The following table gathers 16 films that contain antimony, together with their ionisation energy, minimum direct gap and electron affinity as calculated at the SCAN level in VASP. Before these calculations, all structures were relaxed with a different method, PBEsol.

```
crystal           crystal structure                     film  ionisation energy (eV)  minimum direct gap (eV)  electron affinity (eV)
Al6SbAs5(10-10)                P31m                   18.3 Å                     5.4                      1.7                    3.80
Al3Sb2P(100)                 Cmc2_1                   12.5 Å                     5.4                      1.5                    3.93
InSb(110)               zinc blende                   13.9 Å                     4.6                      0.6                    4.02
In2SbAs(11-20)                 P3m1                    8.9 Å                     5.0                      1.1                    3.89
OsSbSe(100)                  P2_1/c                   11.7 Å                     4.9                      0.4                    4.66
Ca2SbBr(11-20)                P-6m2                   10.6 Å                     4.6                      1.5                    3.11
Ga3Sb2As(100)                 I-4m2                   10.6 Å                     4.6                      0.5                    4.13
Bi3SbTe3Se3(010)                 Cm                    8.5 Å                     5.0                      1.0                    4.16
GaSb(110)               zinc blende                    4.3 Å                     4.9                      1.4                    3.94
AlGaInSb3(11-20)               P3m1                    8.9 Å                     4.8                      1.2                    3.99
NaSbTeSe(11-20)                 R3m                    4.2 Å                     4.7                      2.0                    2.89
Al2SbAs(11-20)                  R3m                   12.6 Å                     5.2                      1.4                    4.30
NaLiSb2Se4(010)                  Cm                    5.7 Å                     5.0                      0.6                    4.41
In5Sb2As3(110)                    –  11 Å, Sb at the surface                     4.6                      0.5                    4.03
AlIn2Sb3(11-20)                P3m1                    9.1 Å                     4.8                      1.2                    3.94
AlSb(10-10)                wurtzite                    7.5 Å                     5.1                      1.3                    3.83
```

As for the minimum direct gap, the two ends of the range are marked by NaSbTeSe(11-20) with 2.0 eV and by OsSbSe(100) with 0.4 eV. As a rule, though not without exceptions, the crystals whose electron affinity is larger are those whose minimum direct gap is smaller. Contrary to this tendency, Al2SbAs(11-20) has a larger electron affinity than In2SbAs(11-20) (4.30 eV against 3.89 eV), while its minimum direct gap is larger (1.4 eV against 1.1 eV).